Here we give the band gap and volume per atom of 10 crystals that contain oxygen. The values come from PBEsol calculations in CP2K 2026.2.

| crystal | structure | band gap (eV) | volume per atom (Å³) |
|---|---|---|---|
| Ba3Ti2SnO9 | P4/mmm | 1.7 | 13.4 |
| Si2SnCO8 | Pmmm | 0.0 | 9.0 |
| TiPbTeO2 | P4/mmm | 0.0 | 18.5 |
| LuVO4 | I4_1/amd | 2.9 | 12.7 |
| Ti3TaO8 | Pmmm | 0.0 | 10.7 |
| HfTiO4 | P2_1/m | 3.5 | 18.1 |
| HfSi3O8 | C2/m | 3.4 | 8.9 |
| ScNbO4 | I-4m2 | 2.0 | 13.1 |
| LaYAl2O6 | R32 | 4.6 | 10.6 |
| MgSnO2 | P-4m2 | 0.0 | 16.0 |

The band gap does not follow the volume per atom in any clear way here. Of the crystals here, 3 contain tin. For them the mean band gap is 0.6 eV, against 2.3 eV for the others. The volume per atom is almost equal for Ti3TaO8 (10.7 Å³) and LaYAl2O6 (10.6 Å³). The band gap is not: 0.0 eV for Ti3TaO8, 4.6 eV for LaYAl2O6.

Band gaps calculated with PBEsol are usually smaller than measured ones. A calculated result does not mean the crystal can be made. Some of the crystals here are known only on paper.